Point defects in crystals that contain germanium, with distance to the site's neighbours, change in volume per atom and maximum gap near the Fermi level

For each of 11 point defects in crystals that contain germanium, distance to the site's neighbours, change in volume per atom and maximum gap near the Fermi level are given. These were obtained with PBEsol, run in the unnamed plane-wave code.

```
crystal,crystal structure,defect,mean distance to neighbours (Å),change in volume (%),max. gap near the Fermi level (eV)
Ge3Sn3N8,C2,"Sb-doped, cell of 28 atoms",2.027,3.6,0.22
Si7Ge3,Imm2,6.67% As,2.449,-0.2,0.38
Ga4GeO8,C2/m,"Hg-doped, cell of 26 atoms",2.215,5.4,0.92
SiGeSn2O8,Cmm2,"Sb-doped, cell of 48 atoms",2.042,1.0,1.09
MgGeP2,I-42d,12.5% Pb,2.581,2.2,1.15
Sr2TiGeO6,Fm-3m,"P-doped, cell of 40 atoms",2.182,4.4,1.40
GeC,P3m1,"B-doped, cell of 40 atoms",2.007,0.8,1.47
SiGe3O8,C2,8.33% Bi,2.104,2.5,2.08
Mg2GeO4,spinel,"S-doped, cell of 56 atoms",2.103,2.6,2.11
MgZnGe2O6,R3,"Bi-doped, cell of 40 atoms",2.232,5.3,2.32
HfGeO4,I4_1/a,"F-doped, cell of 24 atoms",2.083,2.5,2.99
```

No consistent trend links the maximum gap near the Fermi level to the change in volume per atom across these crystals. F-doped HfGeO4 has the largest maximum gap near the Fermi level in the table, at 2.99 eV. Sb-doped Ge3Sn3N8 has the smallest, at 0.22 eV. The mean maximum gap near the Fermi level is 1.84 eV for the 7 crystals that contain oxygen and 0.80 eV for all others.